The table lists the density and lattice parameter a of 8 crystals with the rock-salt structure that contain antimony, calculated with PBEsol in SIESTA. The mean atomic mass is included for reference. It is derived from the formula rather than from the calculations.

| crystal | density (g/cm³) | a (Å) | mean atomic mass (u) |
|---|---|---|---|
| NiSb | 8.469 | 5.21 | 90 |
| ScSb | 5.625 | 5.82 | 83 |
| InSb | 7.035 | 6.07 | 118 |
| SnSb | 6.946 | 6.13 | 120 |
| LaSb | 6.429 | 6.46 | 130 |
| YSb | 6.099 | 6.12 | 105 |
| GaSb | 6.738 | 5.74 | 96 |
| SiSb | 5.613 | 5.62 | 75 |

The largest lattice parameter a in the table belongs to LaSb (6.46 Å), the smallest lattice parameter a to NiSb (5.21 Å). Lattice parameter a and mean atomic mass are positively correlated in this set: crystals whose lattice parameter a is larger mostly have a higher mean atomic mass. ScSb and NiSb run counter to this tendency. With 5.82 Å, ScSb has a larger lattice parameter a than NiSb with 5.21 Å, but a lower mean atomic mass: 83 u compared with 90 u. Descending the group gives ScSb 5.82 Å, YSb 6.12 Å, LaSb 6.46 Å, that is, a lattice parameter a that grows with every step.